Here we list mean nearest-neighbour distance and bulk modulus for 10 crystals that contain silicon. The calculations used PET-OMat-S and were run in UPET 0.3.1.

```
crystal              mean nearest-neighbour distance (Å)  bulk modulus (GPa)
SiGe2SnO8 (Cmm2)                                  1.8678              205.21
Co3PtSi4 (Pm)                                     2.3010              184.32
Ni5Pt2IrSi8 (Pm)                                  2.3220              172.42
HfTiCo4Si4 (Cmmm)                                 2.3525              179.59
Ti2CoNiSi2 (Pmn2_1)                               2.3917              169.41
Si5Ge10Sn (Imm2)                                  2.4452               61.71
TiTaV2Si8 (C222)                                  2.5076              166.78
SiSn (I2_12_12_1)                                 2.5239               53.36
TaGaSi (P3_212)                                   2.6407              147.57
Hf3TaSiGe (Aem2)                                  2.7072              147.55
```

Crystals with a larger mean nearest-neighbour distance mostly have a lower bulk modulus. There are exceptions. The trend does not hold for TaGaSi and Si5Ge10Sn. Mean nearest-neighbour distance: 2.6407 Å for TaGaSi, 2.4452 Å for Si5Ge10Sn. Bulk modulus: 147.57 GPa for TaGaSi, 61.71 GPa for Si5Ge10Sn. So TaGaSi has the larger mean nearest-neighbour distance, but its bulk modulus is higher. Compare TiTaV2Si8 (mean nearest-neighbour distance 2.5076 Å, bulk modulus 166.78 GPa) with SiSn (mean nearest-neighbour distance 2.5239 Å, bulk modulus 53.36 GPa). The mean nearest-neighbour distance is close, the bulk modulus is clearly different. Among these crystals, the bulk modulus of SiGe2SnO8 is highest, at 205.21 GPa. The bulk modulus of SiSn is lowest, at 53.36 GPa. Mean bulk modulus: 106.76 GPa for the 3 crystals that contain tin, 166.81 GPa for the others.